Below are 10 crystals that contain selenium with their c-axis product of resistivity and mean free path, maximum zone-centre phonon frequency without LO shift and minimum optical phonon frequency, all computed at the PBE+D3(BJ) level using VASP 6.6.1.

| crystal | c-axis product of resistivity and mean free path (×10⁻¹⁶ Ω m²) | max. phonon at Γ, no LO shift (cm⁻¹) | min. optical phonon at Γ (cm⁻¹) |
|---|---|---|---|
| PtSe2 (CdI2 type) | 31.555 | 216.5 | 160.11 |
| TaSe2 (CdI2 type) | 28.242 | 268.0 | 156.18 |
| VSe2 (CdI2 type) | 38.040 | 349.2 | 147.79 |
| NbSe2 (R-3m) | 37.567 | 312.3 | 147.21 |
| PtTeSe (P3m1) | 22.384 | 188.5 | 122.87 |
| GeSe2 (CdI2 type) | 46.699 | 275.0 | 112.81 |
| ZrPtSe4 (P-3m1) | 105.920 | 259.2 | 34.19 |
| MoSnSe4 (P-6m2) | 180.850 | 314.8 | 25.97 |
| TaSnSe4 (P-3m1) | 731.870 | 269.6 | 24.29 |
| TaWSe2S2 (P-6m2) | 349.710 | 407.9 | 24.03 |

Of all entries, TaSnSe4 has the largest c-axis product of resistivity and mean free path, at 731.870 ×10⁻¹⁶ Ω m², and PtTeSe the smallest, at 22.384 ×10⁻¹⁶ Ω m². On the whole, entries whose minimum optical phonon frequency is higher show a smaller c-axis product of resistivity and mean free path. Despite a minimum optical phonon frequency of 160.11 cm⁻¹, higher than the 122.87 cm⁻¹ of PtTeSe, PtSe2 has a c-axis product of resistivity and mean free path of 31.555 ×10⁻¹⁶ Ω m², which is larger than the 22.384 ×10⁻¹⁶ Ω m² of PtTeSe. The 3 crystals that contain tantalum have a mean c-axis product of resistivity and mean free path of 369.941 ×10⁻¹⁶ Ω m², the others 66.145 ×10⁻¹⁶ Ω m².